Crystals that contain bromine compared by effective electron mass, mean nearest-neighbour distance, density and band gap

Here are 6 crystals that contain bromine with their effective electron mass, mean nearest-neighbour distance, density and band gap, all calculated with r2SCAN+SOC in the unnamed plane-wave code.

| crystal | electron mass (mₑ) | mean nearest-neighbour distance (Å) | density (g/cm³) | band gap (eV) |
|---|---|---|---|---|
| CsBr (CsCl type) | 0.321 | 3.744 | 4.37 | 5.0 |
| RbBr (CsCl type) | 0.331 | 3.575 | 3.90 | 4.8 |
| Th2BrN2Cl (P4mm) | 0.711 | 2.660 | 8.15 | 2.9 |
| ThBrN (P4/nmm) | 0.799 | 2.675 | 8.00 | 3.0 |
| CsRbBr2 (P4/mmm) | 0.326 | 3.636 | 4.16 | 4.9 |
| Th2BrN2Cl (P2_1/m) | 0.704 | 2.642 | 8.18 | 2.9 |

On the whole, the mean nearest-neighbour distance rises with the band gap: where the band gap is larger, the mean nearest-neighbour distance tends to be larger too. CsBr has the largest mean nearest-neighbour distance in the table, 3.744 Å, and Th2BrN2Cl (P2_1/m) the smallest, 2.642 Å.